# Table of minimum optical phonon frequency and mean nearest-neighbour distance for crystals of four elements

Listed here are 8 crystals of four elements with their minimum optical phonon frequency and mean nearest-neighbour distance. These are calculated values, obtained with PET-MAD-S 1.6 in UPET 0.3.1, not measurements.

```
crystal             min. optical phonon at Γ (cm⁻¹)  mean nearest-neighbour distance (Å)
AlPb2PS6 (Fm-3m)                               −165                               2.4926
ScAl2BAs4 (P3m1)                                 11                               2.3428
Al5Ga2As5P2 (R3m)                                40                               2.4212
RbSrInP2 (P-4m2)                                 40                               2.9764
Ga2InB2As5 (I-4m2)                               60                               2.2884
TiWCN (Cm)                                       83                               2.1194
B5As2P2N (R3m)                                  118                               1.8751
HfTi2CN2 (Immm)                                 164                               2.1695
```

The mean nearest-neighbour distance ranges from 1.8751 Å for B5As2P2N to 2.9764 Å for RbSrInP2. The mean nearest-neighbour distance and the minimum optical phonon frequency tend to run in opposite directions here. Where the mean nearest-neighbour distance is larger, the minimum optical phonon frequency is mostly lower. One exception is RbSrInP2. Its mean nearest-neighbour distance is larger than that of ScAl2BAs4 (2.9764 Å against 2.3428 Å), yet its minimum optical phonon frequency is higher (40 cm⁻¹ against 11 cm⁻¹).

The frequencies in this table follow the common convention that imaginary values are printed with a minus sign. Whenever one appears, the structure it belongs to is not stable in this form.